**Crystals of space group P4/mmm: calculated formation energy and band gap**

For each of 9 crystals of space group P4/mmm, the formation energy and band gap were calculated using r2SCAN+rVV10 as implemented in the unnamed plane-wave code, and the results are collected in the following table.

| crystal | formation energy (eV/atom) | band gap (eV) |
|---|---|---|
| CaPd5Se | -0.4466 | 0.00 |
| AlCuPd2 | -0.6238 | 0.00 |
| AlCuPt2 | -0.7372 | 0.00 |
| TaInGe2O6 | -1.5826 | 1.02 |
| TiFePb2O6 | -1.9862 | 0.00 |
| Ca3HgO4 | -2.5567 | 0.48 |
| BaTi2PbO6 | -3.0385 | 2.23 |
| BaZr2PbO6 | -3.1910 | 3.80 |
| BaHf2PbO6 | -3.2520 | 3.92 |

The formation energy and the band gap are inversely correlated in this set: a higher formation energy is mostly accompanied by a smaller band gap. A comparison of TaInGe2O6 and TiFePb2O6 runs against this tendency. TaInGe2O6 has the higher formation energy of the two (-1.5826 eV/atom against -1.9862 eV/atom), while its band gap (1.02 eV) is larger than that of TiFePb2O6 (0.00 eV). A mean band gap of 3.32 eV is found for the 3 crystals that contain barium, and a mean of 0.25 eV for all others.